## Mean nearest-neighbour distance, formation energy and density of crystals of three elements

Calculated values, r2SCAN in VASP 6.6.1: mean nearest-neighbour distance, formation energy and density for 7 crystals of three elements, one row per crystal. The mean atomic mass is fixed by the formula, so it is not part of the calculated results.

```
crystal,mean nearest-neighbour distance (Å),formation energy (eV/atom),mean atomic mass (u),density (g/cm³)
Cu2AgSn3 (R-3c),2.63,0.07,98.52,8.10
Hg3Te2Se (P3m1),2.77,-0.19,155.99,7.70
Ti4V3N7 (C2/m),2.06,-1.65,31.60,5.72
SrMg2O3 (Immm),2.12,-2.96,30.70,4.18
V6BiSb3 (R3m),2.67,-0.11,87.99,8.11
RbAlF4 (Pmmn),1.97,-3.68,31.41,3.84
Si8Pb5C (R3m),2.48,0.51,90.91,6.57
```

Of all rows, Si8Pb5C shows the highest formation energy, at 0.51 eV/atom. The lowest formation energy belongs to RbAlF4, at -3.68 eV/atom. As a rough rule, a higher density comes with a higher formation energy in these crystals. I note V6BiSb3 as an exception. Against Si8Pb5C, it has the higher density (8.11 g/cm³ against 6.57 g/cm³), while its formation energy is lower (-0.11 eV/atom against 0.51 eV/atom).